Crystals that contain titanium compared by density of states near the Fermi level and maximum atomic spin moment

Here we compare 18 crystals that contain titanium by their density of states near the Fermi level and maximum atomic spin moment. All values come from calculations with LDA in SIESTA. r2SCAN provides the relaxed crystal structures that these calculations start from.

| crystal | DOS within 0.2 eV of the Fermi level (states/eV per atom) | max. spin moment of an atom (μB) |
|---|---|---|
| Ti2Cu3 (I4/mmm) | 1.09 | 0.00 |
| Ti3Al2Ni2Cu3 (Amm2) | 1.04 | 0.00 |
| TiCu2 (Cmcm) | 1.01 | 0.56 |
| TiAlFe2 (Heusler) | 0.91 | 0.58 |
| TiTaO4 (I-4m2) | 0.73 | 0.63 |
| TiSbO3 (R3m) | 0.72 | 0.81 |
| TiNbO4 (I-4m2) | 0.72 | 0.40 |
| TiCoCu2Se4 (I-42m) | 0.69 | 2.08 |
| Ti3Cu4 (I4/mmm) | 0.58 | 0.27 |
| Ti3VN4 (Pm-3m) | 0.57 | 0.31 |
| Ti4CrN5 (I4/m) | 0.53 | 1.95 |
| KBaTi2O6 (Fm-3m) | 0.53 | 0.00 |
| ZrTi2VN4 (C2/m) | 0.46 | 0.67 |
| Sr2TiCrO6 (Fm-3m) | 0.35 | 1.76 |
| Ba2TiVO6 (P4/mmm) | 0.26 | 0.55 |
| Sr2TiVO6 (P4/mmm) | 0.26 | 0.46 |
| Ca2TiVO6 (P4/mmm) | 0.26 | 0.36 |
| TiVPb2O6 (P4/mmm) | 0.26 | 0.65 |

The maximum atomic spin moment does not follow the density of states near the Fermi level in any clear way here. The series Ca2TiVO6 0.36 μB, Sr2TiVO6 0.46 μB, Ba2TiVO6 0.55 μB replaces one element by heavier members of its group, and the maximum atomic spin moment rises at every step.